# Notes on net spin moment per atom and band gap of crystals that contain sulfur

For 6 crystals that contain sulfur I calculated the net spin moment per atom and band gap with r2SCAN+rVV10, using VASP 6.6.1. The results are in the table. Before these calculations I had relaxed all crystal structures with r2SCAN.

```
crystal       structure  net moment per atom (μB)  band gap (eV)
Ti2Cr2CuAgS8       Imm2                       0.4            0.0
LaCrS3             R-3c                       0.0            0.7
Sr2NiSO6           I4/m                       0.2            0.9
CrAgS2              R3m                       0.8            1.1
MnSbS2Br           C2/m                       1.0            1.2
BaFe2S4            I4/m                       0.0            1.2
```

In this set, knowing the net spin moment per atom of a crystal tells me little about its band gap.